**Crystals of space group P-4m2: elastic constant C13, mean nearest-neighbour distance and minimum optical phonon frequency**

The elastic constant C13, mean nearest-neighbour distance and minimum optical phonon frequency were calculated for 10 crystals of space group P-4m2. The method is MACE-MPA-0. The program is MACE.

| crystal | C13 (GPa) | mean nearest-neighbour distance (Å) | min. optical phonon at Γ (cm⁻¹) |
|---|---|---|---|
| RbCaInP2 | 13.8 | 2.89 | 30.8 |
| CeIn3Hg2Rh | 47.6 | 2.91 | 44.8 |
| HfMo2SnO8 | 89.0 | 2.11 | 55.1 |
| TaNb2Co8Mo | 184.4 | 2.49 | 59.4 |
| LiMg2In2Pd3 | 69.9 | 2.80 | 61.0 |
| GaAlSb2 | 40.4 | 2.69 | 63.4 |
| GaIn3Pt2 | 71.0 | 2.75 | 63.4 |
| Fe2Ni3Pt3 | 174.6 | 2.61 | 90.0 |
| FeCo3Cu3W | 145.9 | 2.53 | 99.2 |
| MoSiC2 | 111.6 | 1.92 | 206.1 |

Crystals with a larger mean nearest-neighbour distance mostly have a lower elastic constant C13. The tendency does not hold for Fe2Ni3Pt3 and HfMo2SnO8. The mean nearest-neighbour distance of Fe2Ni3Pt3 is larger (2.61 Å, against 2.11 Å for HfMo2SnO8). Its elastic constant C13 is higher (174.6 GPa, against 89.0 GPa). Among the crystals, 4 contain indium. On average, their elastic constant C13 is 50.6 GPa. The remaining crystals average 124.3 GPa. The elastic constant C13 ranges from 13.8 GPa for RbCaInP2 to 184.4 GPa for TaNb2Co8Mo.